For 9 crystals of space group Pm that contain sulfur I ran PBE calculations in VASP to get the mean nearest-neighbour distance, band gap and density. The values are in the table. The mean atomic mass is fixed by the formula, so it is not part of the calculated results.

| crystal | mean atomic mass (u) | mean nearest-neighbour distance (Å) | band gap (eV) | density (g/cm³) |
|---|---|---|---|---|
| Hf2TiVS8 | 59.4 | 2.3549 | 0.00 | 4.409 |
| Nb2Mo2Se5S | 80.5 | 2.5346 | 0.00 | 6.842 |
| ZnCd2HgSe2S2 | 89.1 | 2.5234 | 0.16 | 5.578 |
| Zn8Te3Se2S3 | 72.5 | 2.4580 | 0.84 | 4.943 |
| Zn3Hg2TeSe2S2 | 94.7 | 2.4855 | 0.00 | 6.054 |
| Zn8SeS7 | 51.7 | 2.3640 | 1.79 | 4.162 |
| Hg8Te3Se2S3 | 140.1 | 2.6841 | 0.00 | 7.379 |
| Hg4TeSe2S | 140.0 | 2.6734 | 0.00 | 7.420 |
| Cd8Te3Se2S3 | 96.0 | 2.6590 | 0.38 | 5.208 |

As a rough rule, a larger mean nearest-neighbour distance comes with a higher mean atomic mass in these crystals. Compare Nb2Mo2Se5S and Zn3Hg2TeSe2S2. The mean nearest-neighbour distance of Nb2Mo2Se5S is larger (2.5346 Å against 2.4855 Å), and still its mean atomic mass is lower (80.5 u against 94.7 u). In Zn8Te3Se2S3 2.4580 Å, Cd8Te3Se2S3 2.6590 Å, Hg8Te3Se2S3 2.6841 Å, where only one element changes down a group, the mean nearest-neighbour distance increases every time. The mean nearest-neighbour distance of Hg8Te3Se2S3, 2.6841 Å, is the largest mean nearest-neighbour distance here, while that of Hf2TiVS8, 2.3549 Å, is the smallest mean nearest-neighbour distance. I expect the PBE volumes to be slightly too large and the densities slightly too low.